On the volume per atom and formation energy of crystals that contain gallium

Calculations with VASP 6.6.1 at the PBEsol level furnish the volume per atom and formation energy of the 10 crystals that contain gallium collected in the following table.

```
crystal         structure  volume per atom (Å³)  formation energy (eV/atom)
YAl2GaN4             Pmm2                  10.3                       -1.01
Y2Sc6AlGaN10           P1                  11.5                       -1.69
GaCd2AgO4            P2/m                  12.3                       -1.01
Al3Ga2InP2N4           Cm                  14.4                       -0.51
Al3Ga3Bi2N4            Cm                  15.5                       -0.38
Ga3In3As2N4          P3m1                  16.9                        0.01
La2Al3Ga3Pd3Pt       P3m1                  18.1                       -0.85
AlGa5As6               Cm                  22.7                       -0.33
Al2GaInSe6          P-6m2                  24.1                       -0.39
Al2Ga3In4BSb10         C2                  29.7                        0.01
```

There is a general tendency for the formation energy to be higher in those crystals whose volume per atom is larger. Compare Al2GaInSe6 with Ga3In3As2N4. With 24.1 Å³ against 16.9 Å³, Al2GaInSe6 has a larger volume per atom, yet its formation energy of -0.39 eV/atom is lower than the 0.01 eV/atom of Ga3In3As2N4. No crystal in the table exceeds Al2Ga3In4BSb10 in volume per atom (29.7 Å³), and none falls below YAl2GaN4 (10.3 Å³).

The calculations leave open whether every crystal considered here can be produced, and certain of them are known only as hypothetical structures.